Minimum direct gaps for a set of crystals of space group C222

The table below lists the minimum direct gaps of 7 crystals of space group C222, calculated with LDA in VASP. The calculations start from structures that had been relaxed beforehand with PBE. The column for mean atomic mass needs no calculation, since it follows from the chemical formula.

| crystal | minimum direct gap (eV) | mean atomic mass (u) |
|---|---|---|
| HfSi2O6 | 4.9 | 36.7 |
| TiSi2O6 | 4.1 | 22.2 |
| Zr3HfO8 | 3.9 | 48.3 |
| Si2SnO6 | 3.0 | 30.1 |
| HfTi3O8 | 2.2 | 37.5 |
| GaAlAs2 | 0.7 | 61.6 |
| Sc4GeSnTe8 | 0.2 | 99.4 |

Taken as a whole, the table shows a tendency for the mean atomic mass to be lower in crystals whose minimum direct gap is larger. HfSi2O6 goes against this trend. Its minimum direct gap is larger than that of TiSi2O6, 4.9 eV against 4.1 eV. Yet its mean atomic mass is higher, 36.7 u against 22.2 u. For the 3 crystals in the table that contain silicon, the mean minimum direct gap comes to 4.0 eV. The remaining crystals have a mean of 1.8 eV. HfSi2O6 shows the largest minimum direct gap in the table (4.9 eV), while the smallest belongs to Sc4GeSnTe8 (0.2 eV).